For 8 point defects in crystals that contain scandium, the distance to the site's neighbours and density of states near the Fermi level were calculated with PBEsol. The calculations were performed with VASP, and the results are collected in the table.

```
crystal   crystal structure                                            defect  mean distance to neighbours (Å)  DOS within 0.4 eV of the Fermi level (states/eV per atom)
ScTi3N4                Cmmm                                           6.25% C                             2.12                                                        0.4
YSc5N6                P-3m1                        Al-doped, cell of 36 atoms                             2.18                                                        0.0
YSc2N3                 Fmmm  25% Zr, −2.25% biaxial strain in the (110) plane                             2.27                                                        0.1
ScP               rock salt                                          12.5% Zr                             2.63                                                        0.2
ScRu              CsCl type                        Hf-doped, cell of 32 atoms                             2.72                                                        0.8
ThSc3As4              Pm-3m                                          6.25% Sn                             2.92                                                        0.3
Mg2ScTa                Pmm2                                          12.5% Nb                             3.05                                                        0.9
Sc2Al              P6_3/mmc                                            25% In                             3.10                                                        1.1
```

- Where the distance to the site's neighbours is larger, the density of states near the Fermi level is mostly higher too.
- This trend is not followed by YSc2N3 with 25% Zr and ScTi3N4 with 6.25% C. For YSc2N3 with 25% Zr, the distance to the site's neighbours is 2.27 Å and the density of states near the Fermi level is 0.1 states/eV per atom, while for ScTi3N4 with 6.25% C they are 2.12 Å and 0.4 states/eV per atom. Thus the distance to the site's neighbours of YSc2N3 with 25% Zr is larger, but its density of states near the Fermi level is lower.
- Among the crystals in the table, 3 contain nitrogen. Their mean density of states near the Fermi level is 0.2 states/eV per atom, while that of the others is 0.7 states/eV per atom.
- Of the crystals listed, Sc2Al with 25% In has the highest density of states near the Fermi level (1.1 states/eV per atom) and Al-doped YSc5N6 the lowest density of states near the Fermi level (0.0 states/eV per atom).